Calculated mean nearest-neighbour distance, maximum zone-centre phonon frequency without LO shift, formation energy and minimum optical phonon frequency for crystals of four elements

The table below lists the mean nearest-neighbour distance, maximum zone-centre phonon frequency without LO shift, formation energy and minimum optical phonon frequency of 10 crystals of four elements, calculated with LDA in CP2K.

| crystal | structure | mean nearest-neighbour distance (Å) | max. phonon at Γ, no LO shift (cm⁻¹) | formation energy (eV/atom) | min. optical phonon at Γ (cm⁻¹) |
|---|---|---|---|---|---|
| Bi2AsSeCl | I-4m2 | 2.97 | 221.27 | 0.01 | -77 |
| BiSbTeSe2 | P2/m | 2.89 | 180.50 | -0.20 | 37 |
| Cr2SbIBr2 | Pmm2 | 2.55 | 270.00 | -0.42 | 59 |
| ScAsTe2Se | R3m | 2.76 | 258.64 | -0.77 | 51 |
| CuBiSbCl | P3m1 | 2.53 | 211.51 | -0.20 | 27 |
| InSbTe2Se | P2_1/m | 2.85 | 178.19 | -0.27 | 46 |
| Tl2Ge2Br3Cl3 | P-4m2 | 2.78 | 225.64 | -0.95 | -87 |
| CaHgSO | P6_3mc | 2.28 | 526.74 | -1.61 | 18 |
| ScAl2InN4 | I-4 | 1.94 | 684.58 | -1.40 | 188 |
| KTi2PC | P4mm | 2.28 | 612.01 | -0.44 | 90 |

There was a general trend in the table for the maximum zone-centre phonon frequency without LO shift to be lower when the formation energy was higher. An exception to this was found in Bi2AsSeCl compared with InSbTe2Se: 0.01 eV/atom against -0.27 eV/atom for the formation energy, which is higher for Bi2AsSeCl, but 221.27 cm⁻¹ against 178.19 cm⁻¹ for the maximum zone-centre phonon frequency without LO shift, which is higher for Bi2AsSeCl. The 3 crystals that contain bismuth had a mean formation energy of -0.13 eV/atom, the others one of -0.84 eV/atom.

The table gave imaginary frequencies with a minus sign. Where these occurred, the structure in this form was not stable.